**Computed values for sheets that contain iodine: band gap and electron affinity**

For 8 sheets that contain iodine I ran rev-vdW-DF2 calculations in VASP 6.6.1. The table shows the resulting band gap and electron affinity.

<table>
<tr><th>crystal</th><th>form</th><th>band gap (eV)</th><th>electron affinity (eV)</th></tr>
<tr><td>MnI2</td><td>3 layers</td><td>0.867</td><td>4.63</td></tr>
<tr><td>La2GeI2</td><td>2 layers</td><td>0.380</td><td>4.63</td></tr>
<tr><td>PbIF</td><td>single layer</td><td>2.257</td><td>4.42</td></tr>
<tr><td>BiSbS2I2</td><td>2 layers</td><td>1.506</td><td>4.26</td></tr>
<tr><td>PbI2</td><td>2 layers</td><td>2.344</td><td>4.04</td></tr>
<tr><td>GeI2</td><td>2 layers</td><td>2.037</td><td>3.96</td></tr>
<tr><td>TlI</td><td>3 layers</td><td>2.149</td><td>3.11</td></tr>
<tr><td>InI</td><td>single layer</td><td>2.277</td><td>2.76</td></tr>
</table>

The band gap ranges from 0.380 eV for La2GeI2 up to 2.344 eV for PbI2. I see a tendency for a larger band gap to come with a smaller electron affinity, with a few entries that don't follow it.

One case that doesn't fit is PbIF compared with GeI2. The band gap of PbIF is 2.257 eV and that of GeI2 is 2.037 eV, but the electron affinity of PbIF (4.42 eV) is larger than the 3.96 eV of GeI2. I also see this with PbI2 compared to TlI. The band gap of PbI2 is larger, 2.344 eV against 2.149 eV, while its electron affinity is larger, 4.04 eV against 3.11 eV. I find almost equal band gap values for PbIF and InI, 2.257 eV and 2.277 eV, but a clear gap in the electron affinity, 4.42 eV against 2.76 eV.